Listed here are 8 crystals of space group P-3m1 with their formation energy, shear modulus and elastic constant C33, all calculated with LDA using GPAW.

```
crystal   formation energy (eV/atom)  shear modulus (GPa)  C33 (GPa)
Sc2Se3                         -1.69                12.48         42
BaCa2Sb2                       -1.09                18.69         43
BaMg2Bi2                       -0.68                24.14         65
CdPb2Se3                       -0.49                25.75         89
BaMg2Sb2                       -0.81                27.56         74
Cd2SnS3                        -0.59                34.34        116
BaMg2As2                       -0.97                37.03         98
Ta2NbC3                        -0.69               232.03        596
```

- On the whole, a higher elastic constant C33 goes with a higher shear modulus.
- One departure from the tendency involves CdPb2Se3 and BaMg2Sb2. Although CdPb2Se3 has the higher elastic constant C33 of the two, at 89 GPa against 74 GPa, its shear modulus of 25.75 GPa is lower than the 27.56 GPa of BaMg2Sb2.
- In the series BaMg2As2 98 GPa, BaMg2Sb2 74 GPa, BaMg2Bi2 65 GPa, the elastic constant C33 falls at each step down the group.
- Of the crystals listed, Ta2NbC3 has the highest elastic constant C33 (596 GPa) and Sc2Se3 the lowest elastic constant C33 (42 GPa).